## Calculated densities of states near the Fermi level for crystals of space group Pm-3m

Here are calculated values for 10 crystals of space group Pm-3m, covering densities of states near the Fermi level, obtained with r2SCAN+rVV10 using VASP. These calculations start from structures that had already been relaxed with PBEsol. The mean atomic mass is included for reference and follows from the formula, not from any calculation.

```
crystal,mean atomic mass (u),DOS within 0.2 eV of the Fermi level (states/eV per atom)
Ru4N,83.7,1.033
Sc3AlPb,73.8,0.360
Sc3PbC,70.8,0.484
In4C3N,63.7,0.519
Zr4C3N,51.9,0.177
Co4N,49.9,0.959
TiNb3N4,47.8,0.459
Ti4C3N,30.2,0.198
LaB6,29.1,0.121
YB6,22.0,0.116
```

There is a general tendency for the mean atomic mass to be higher where the density of states near the Fermi level is higher, with some exceptions. One pair that goes against the trend is Co4N and Sc3AlPb. The density of states near the Fermi level is 0.959 states/eV per atom for Co4N and 0.360 states/eV per atom for Sc3AlPb, while the mean atomic mass is 49.9 u and 73.8 u, so the mean atomic mass of Co4N is lower despite its higher density of states near the Fermi level. TiNb3N4 and Zr4C3N also go against the trend: TiNb3N4 has the higher density of states near the Fermi level (0.459 states/eV per atom against 0.177 states/eV per atom), yet its mean atomic mass is lower, at 47.8 u compared with 51.9 u for Zr4C3N. Of all the entries, Ru4N shows the highest density of states near the Fermi level (1.033 states/eV per atom) and YB6 the lowest (0.116 states/eV per atom).